Calculated values of the density and effective electron mass are presented for 9 crystals of space group P-4m2 that contain tellurium. The calculations were carried out with the unnamed code at the PBEsol level.

```
crystal,density (g/cm³),electron mass (mₑ)
ZnCdTe2,5.815,0.07
Zn6Te5Se,5.699,0.08
Zn6Te4SeS,5.524,0.09
Zn6Te3SeS2,5.316,0.11
MgCdTe2,4.821,0.12
CdPbTe2,5.954,0.24
Al3AgAs2Te2,4.705,0.38
Al3CuP2Te2,4.088,0.39
Al3AgP2Te2,4.235,0.40
```

- CdPbTe2 shows the highest density of the set (5.954 g/cm³). At the other end lies Al3CuP2Te2, with 4.088 g/cm³.
- On the whole, the data show an inverse tendency, with a smaller effective electron mass mostly found alongside a higher density.
- One exception is CdPbTe2 relative to Zn6Te4SeS. The density is 5.954 g/cm³ for CdPbTe2 and 5.524 g/cm³ for Zn6Te4SeS, but the effective electron mass of CdPbTe2, 0.24 mₑ, is larger than the 0.09 mₑ of Zn6Te4SeS.
- Averaged over the 3 crystals that contain aluminium, the density is 4.343 g/cm³. For the other crystals the mean is 5.521 g/cm³.

Whether all of these crystals can actually be prepared is not addressed by calculations of this type, and several exist only in theory.